We report the density and lattice parameter a of 13 crystals with the bcc structure, calculated at the MACE-MPA-0 level with MACE 0.3.16.

```json
[
  {"crystal": "Ti", "density (g/cm³)": 4.68, "a (Å)": 3.24},
  {"crystal": "La", "density (g/cm³)": 5.98, "a (Å)": 4.26},
  {"crystal": "Ni", "density (g/cm³)": 8.93, "a (Å)": 2.79},
  {"crystal": "Hg", "density (g/cm³)": 11.21, "a (Å)": 3.90},
  {"crystal": "Sb", "density (g/cm³)": 7.54, "a (Å)": 3.77},
  {"crystal": "Sn", "density (g/cm³)": 7.21, "a (Å)": 3.80},
  {"crystal": "Al", "density (g/cm³)": 2.67, "a (Å)": 3.23},
  {"crystal": "Tc", "density (g/cm³)": 11.11, "a (Å)": 3.08},
  {"crystal": "Pb", "density (g/cm³)": 10.93, "a (Å)": 3.98},
  {"crystal": "Bi", "density (g/cm³)": 11.06, "a (Å)": 3.97},
  {"crystal": "K", "density (g/cm³)": 0.87, "a (Å)": 5.31},
  {"crystal": "Hf", "density (g/cm³)": 13.09, "a (Å)": 3.56},
  {"crystal": "Co", "density (g/cm³)": 8.82, "a (Å)": 2.81}
]
```

No clear relation between density and lattice parameter a is apparent in this table. Across the set, density spans 0.87 g/cm³ (K) to 13.09 g/cm³ (Hf).